# Calculated lattice parameter a, birefringence and formation energy for crystals of space group P3_121

The values in the following table are the lattice parameter a, birefringence and formation energy of 7 crystals of space group P3_121. I obtained them from PBE calculations carried out in VASP.

| crystal | a (Å) | birefringence, extraordinary less ordinary index | formation energy (eV/atom) |
|---|---|---|---|
| TiO2 | 5.756 | 0.036 | -3.035 |
| GaSbO4 | 5.297 | 0.038 | -1.402 |
| GeO2 | 5.088 | 0.031 | -1.615 |
| SiO2 | 5.029 | 0.010 | -2.802 |
| GaPO4 | 5.010 | 0.019 | -2.123 |
| BeF2 | 4.830 | 0.003 | -3.261 |
| BSbO4 | 4.757 | 0.059 | -1.601 |

Of the crystals listed, BSbO4 has the highest birefringence, 0.059, and BeF2 the lowest, 0.003. Where one crystal has a higher birefringence than another, its formation energy is usually higher too. The formation energy of TiO2 is lower than that of GaPO4 (-3.035 eV/atom against -2.123 eV/atom), even though TiO2 has the higher birefringence (0.036 against 0.019).